Volume per atom and density of selected crystals of space group P-43m that contain carbon

Using MACE-MPA-0 within MACE, we calculated the volume per atom and density of 16 crystals of space group P-43m that contain carbon. The results are collected in the table. Values of the mean atomic mass follow from the formula of each crystal and are not calculation results.

```
crystal  volume per atom (Å³)  density (g/cm³)  mean atomic mass (u)
CuBC4N4                 15.45            1.918                    18
Ti4GeC3                 15.22            4.093                    38
Ge5C3                   14.59            5.678                    50
SnPb4C3                 23.57            8.660                   123
GePb4C3                 22.11            8.800                   117
SiC7                     6.83            3.408                    14
SnC7                     7.69            5.476                    25
Ta3SiC4                 12.89            9.968                    77
W4GeC3                  15.49           11.310                   106
Ta4GeC3                 16.33           10.582                   104
GeSn3C4                 14.89            6.647                    60
Ga4C                    16.61            5.818                    58
Sn7C                    29.36            5.959                   105
Sn5C3                   20.36            6.419                    79
SiGe3C4                 11.94            5.113                    37
Si4GeC3                 12.81            3.582                    28
```

In general, the volume per atom is larger where the mean atomic mass is higher, although the relation is not strict. This tendency is not without exceptions. Although Ta3SiC4 has the higher mean atomic mass (77 u against 18 u for CuBC4N4), its volume per atom of 12.89 Å³ is smaller than that of CuBC4N4, 15.45 Å³. Another deviation is found for W4GeC3 relative to Sn5C3. Despite a higher mean atomic mass (106 u versus 79 u), W4GeC3 has a volume per atom of 15.49 Å³, which is smaller than the 20.36 Å³ obtained for Sn5C3. The largest volume per atom in the table, 29.36 Å³, belongs to Sn7C, and the smallest, 6.83 Å³, to SiC7.